The following table collects the defect formation energy and outward shift of the neighbours for 12 iridium vacancies. Every entry comes from a calculation with PET-OMat-S in UPET.

\begin{tabular}{lrrrr}
\hline
crystal & crystal structure & defect & defect formation energy (eV) & mean outward shift of neighbours (Å) \\
\hline
PtIr & R-3m & Ir vacancy, cell of 31 atoms & 1.06 & -0.02 \\
Cu7Ir & P4/mmm & Ir vacancy, cell of 31 atoms & 1.10 & -0.04 \\
Zn11Ir2 & I-43m & Ir vacancy, cell of 25 atoms & 1.73 & -0.04 \\
CuIr & R-3m & Ir vacancy, cell of 31 atoms & 1.88 & -0.03 \\
Ir & fcc & Ir vacancy, cell of 26 atoms & 2.01 & -0.03 \\
PtIrSi2 & P2\_1/m & Ir vacancy, cell of 31 atoms & 2.35 & -0.06 \\
IrRu & R-3m & Ir vacancy, cell of 31 atoms & 2.56 & -0.01 \\
IrO2 & P4\_2/mnm & Ir vacancy, cell of 23 atoms & 2.63 & 0.10 \\
TiIrSi & Pnma & Ir vacancy, cell of 23 atoms & 2.90 & -0.14 \\
CoIrSi4 & P4/mmm & Ir vacancy, cell of 23 atoms & 3.01 & -0.06 \\
LiAl2Ir & Heusler & Ir vacancy, cell of 31 atoms & 3.12 & 0.05 \\
Sc4Ir7Si6 & Im-3m & Ir vacancy (6-fold site), cell of 33 atoms & 4.98 & 0.05 \\
\hline
\end{tabular}

The defect formation energy and the outward shift of the neighbours do not seem to follow each other here in any clear way. The largest outward shift of the neighbours in the table belongs to the Ir vacancy in IrO2 (0.10 Å). The smallest belongs to the Ir vacancy in TiIrSi (-0.14 Å). We treat the defects as neutral and take the energies for atoms exchanged with the pure elements.